### Distance to the site's neighbours and change in volume per atom computed for point defects in crystals that contain tungsten

Calculations with PET-OMAD-S in UPET gave the distance to the site's neighbours and change in volume per atom of the 19 point defects in crystals that contain tungsten listed here.

```
crystal	crystal structure	defect	mean distance to neighbours (Å)	change in volume (%)
ZrAlWC	P-6m2	Ta-doped, cell of 32 atoms	2.17	-0.987
W3MoO12	P4	V-doped, cell of 32 atoms	1.83	-0.924
Ti4WC5	R-3m	20% N	2.18	-0.679
Al12W	Im-3	Ge-doped, cell of 26 atoms	2.83	-0.137
TiWGe2	Pmm2	6.25% Ga	2.80	-0.095
WSiGe	Cm	Al-doped, cell of 45 atoms	2.66	-0.082
TaWSi2Ge2	Amm2	Ga-doped, cell of 36 atoms	2.70	0.034
TiWO5	Pmn2_1	5% N	1.86	0.058
Ba2MgWO6	Fm-3m	Nb-doped, cell of 40 atoms	1.99	0.498
WO2	rutile	6.25% N	1.95	0.605
HfWO4	Cmmm	Ta-doped, cell of 24 atoms	2.02	0.738
Ti2TaWN4	P3m1	B-doped, cell of 32 atoms	2.19	0.952
Ti2WSi6	C222	Mg-doped, cell of 36 atoms	2.71	0.968
Al5CuW2	P4/mmm	In-doped, cell of 32 atoms	2.80	1.313
WMoSi4C6	P3m1	Bi-doped, cell of 48 atoms	2.16	2.496
WB2	P6_3/mmc	S-doped, cell of 24 atoms	2.01	2.595
W7Mo	P-4m2	14.3% Zr	2.96	3.221
HfWN	P31m	P-doped, cell of 27 atoms	2.55	3.550
W4MoN5	Amm2	10% S	2.56	8.665
```

The change in volume per atom of a crystal here gave no useful indication of its distance to the site's neighbours. A mean distance to the site's neighbours of 1.93 Å was found for the 5 crystals that contain oxygen, compared with 2.52 Å for the remainder.